Calculations with PET-OMAD-S in UPET 0.3.1 supplied the heat capacity at 300 K, formation energy and elastic constant C13 for the 13 crystals of space group P6/mmm listed here.

| crystal | isobaric heat capacity at 300 K (J/(K·mol of atoms)) | formation energy (eV/atom) | C13 (GPa) |
|---|---|---|---|
| HfTi3B8 | 15 | −1.090 | 93.8 |
| MgSc3B8 | 16 | −0.697 | 44.4 |
| Hf3TaB8 | 17 | −0.979 | 140.4 |
| HfAl3B8 | 16 | −0.251 | 32.8 |
| CaZn5 | 25 | −0.248 | 44.2 |
| Mg3ScB8 | 16 | −0.316 | 32.0 |
| MgB2 | 16 | −0.139 | 16.2 |
| Hf3NbB8 | 17 | −0.992 | 140.8 |
| YZr3B8 | 17 | −0.970 | 113.7 |
| HfB2 | 17 | −1.047 | 127.1 |
| LaZn5 | 25 | −0.276 | 54.8 |
| Hf3TiB8 | 16 | −1.052 | 124.8 |
| SrZn5 | 25 | −0.215 | 43.4 |

Crystals with a higher elastic constant C13 tend, on the whole, to have a lower formation energy. The trend fails for Hf3TaB8 against HfTi3B8: Hf3TaB8 leads in elastic constant C13 (140.4 GPa against 93.8 GPa), but its formation energy is higher (−0.979 eV/atom against −1.090 eV/atom). Among these crystals, Hf3NbB8 has the highest elastic constant C13, at 140.8 GPa, and MgB2 the lowest, at 16.2 GPa.